A table of films that contain thallium: mean nearest-neighbour distance, band gap and surface energy

The table below lists the mean nearest-neighbour distance, band gap and surface energy of 12 films that contain thallium, all calculated with PBE in Quantum ESPRESSO 7.5.

| crystal | crystal structure | film | mean nearest-neighbour distance (Å) | band gap (eV) | surface energy (J/m²) |
|---|---|---|---|---|---|
| TlCl(001) | rock salt | 13.1 Å | 3.04 | 3.0 | 0.1 |
| TlBr(001) | rock salt | 16.9 Å | 3.28 | 2.5 | 0.1 |
| CsTlI2(10-10) | P-3m1 | 18.0 Å | 3.58 | 2.9 | 0.1 |
| CsTlICl(110) | P4mm | 3.5 Å | 3.18 | 2.9 | 0.1 |
| TaTlS3(010) | Pnma | 7.1 Å | 2.42 | 2.1 | 0.1 |
| K2InTl(110) | F-43m | 11.6 Å | 3.21 | 0.0 | 0.2 |
| Cs2TlFeF6(110) | Fm-3m | 6.6 Å | 2.22 | 1.7 | 0.2 |
| TlBi(110) | zinc blende | 7.4 Å | 3.02 | 0.0 | 0.2 |
| Tl2Au(101) | I4/mcm | 6.8 Å | 2.90 | 0.0 | 0.3 |
| ScTlS2(11-20) | P6_3/mmc | 5.7 Å | 2.61 | 1.4 | 0.6 |
| AlGaTlP3(010) | Imm2 | 6.0 Å | 2.42 | 0.4 | 0.7 |
| VTlC2(11-20) | R3m | 3.5 Å | 1.91 | 0.3 | 1.2 |

On the whole, crystals with a larger band gap have a lower surface energy, though the rule is not strict. The comparison of ScTlS2(11-20) with K2InTl(110) goes against the trend. With 1.4 eV to 0.0 eV, ScTlS2(11-20) has the larger band gap, but with 0.6 J/m² to 0.2 J/m², its surface energy is the higher of the two. The 3 crystals that contain caesium have a mean band gap of 2.5 eV, against 1.1 eV for the rest.